**Crystals of four elements, with calculated mean nearest-neighbour distance and density**

Calculations with PBE in the unnamed plane-wave code gave the mean nearest-neighbour distance and density of the 14 crystals of four elements listed here. Mean atomic masses were taken from the composition given by each formula and were not part of the calculated results.

| crystal | structure | mean nearest-neighbour distance (Å) | mean atomic mass (u) | density (g/cm³) |
|---|---|---|---|---|
| Cs3La3Si2I4 | Cc | 3.2495 | 114.9 | 4.14 |
| LaZnSbSe | P4/nmm | 2.8707 | 101.3 | 6.32 |
| ZnCd2HgSe4 | Pc | 2.5833 | 100.8 | 5.92 |
| Zr2Hf4C3N3 | Cm | 2.2779 | 81.2 | 10.92 |
| Ba3HfPb2O9 | P4/mmm | 2.3070 | 76.6 | 8.03 |
| Li2MgCdAg4 | R-3m | 2.8192 | 72.8 | 6.82 |
| Co2Ni2SiGe3 | Pm | 2.3260 | 60.2 | 7.62 |
| LiSbSeS | Pm | 2.5601 | 59.9 | 4.21 |
| BaCaMn2O6 | P4/mmm | 2.0793 | 38.3 | 5.56 |
| LiLaTiO4 | P4/nmm | 2.0356 | 36.8 | 4.89 |
| ZrAlCN | P4/mmm | 2.2239 | 36.1 | 5.30 |
| Li3PSe2S2 | P-42_1m | 2.2925 | 34.2 | 2.63 |
| K2MgSnF6 | C2/m | 2.2844 | 33.5 | 3.43 |
| MgH4Cl2O2 | C2/m | 1.3752 | 14.6 | 1.75 |

The table showed a tendency for crystals of higher mean atomic mass to have a larger mean nearest-neighbour distance. Not every crystal followed this tendency. Zr2Hf4C3N3, with a mean atomic mass of 81.2 u, had a higher mean atomic mass than LiSbSeS (59.9 u), yet its mean nearest-neighbour distance of 2.2779 Å was smaller than the 2.5601 Å of LiSbSeS. No crystal in the table exceeded Cs3La3Si2I4 in mean nearest-neighbour distance, which came to 3.2495 Å, and none fell below MgH4Cl2O2, at 1.3752 Å.